# Point defects in crystals that contain silicon, calculated defect formation energy, maximum shift of a host atom and density of states near the Fermi level

Calculations with r2SCAN in VASP gave defect formation energy, maximum shift of a host atom and density of states near the Fermi level for 13 point defects in crystals that contain silicon, as tabulated below.

| crystal | crystal structure | defect | defect formation energy (eV) | max. shift of a host atom (Å) | DOS within 0.4 eV of the Fermi level (states/eV per atom) |
|---|---|---|---|---|---|
| Si2Sn | P3m1 | Si-on-Sn antisite (site 2 of 4), cell of 36 atoms | -0.5 | 0.19 | 0.1 |
| ZrHfTa2Si4 | Pmm2 | Hf-on-Ta antisite (site 1 of 2), cell of 32 atoms | -0.3 | 0.12 | 0.4 |
| CoIrSi4 | P4/mmm | Co interstitial, cell of 25 atoms | 0.1 | 0.11 | 0.3 |
| Si3C | P3m1 | Si vacancy (site 8 of 9), cell of 35 atoms | 0.2 | 2.13 | 0.1 |
| Li2Si | R-3m | Li vacancy (11-fold site), cell of 23 atoms | 0.8 | 0.34 | 0.2 |
| Si7C | P-4m2 | C vacancy, cell of 31 atoms | 1.0 | 0.34 | 0.1 |
| MgSi2B2 | Pnnm | Mg vacancy, cell of 29 atoms | 2.3 | 0.13 | 0.3 |
| TiWSi4 | F222 | W vacancy, cell of 35 atoms | 2.8 | 0.20 | 0.3 |
| Ti3V2Si3 | P6_3/mcm | V vacancy, cell of 31 atoms | 2.9 | 0.04 | 0.6 |
| W3MoSi8 | Cmmm | W vacancy (site 2 of 2), cell of 35 atoms | 3.4 | 0.07 | 0.1 |
| WMoSi4 | P2_1/m | W vacancy, cell of 23 atoms | 3.5 | 0.07 | 0.1 |
| YRu2Si2 | I4/mmm | Ru-on-Y antisite, cell of 25 atoms | 4.7 | 0.08 | 0.5 |
| TiSi | Pnma | Ti interstitial, cell of 33 atoms | 5.6 | 2.25 | 0.5 |

In this table, maximum shift of a host atom and defect formation energy show no clear relation. Of all entries, the Ti interstitial in TiSi shows the largest maximum shift of a host atom and the V vacancy in Ti3V2Si3 the smallest: 2.25 Å against 0.04 Å. The defects carry no charge. Atoms removed or added are exchanged with the pure elements.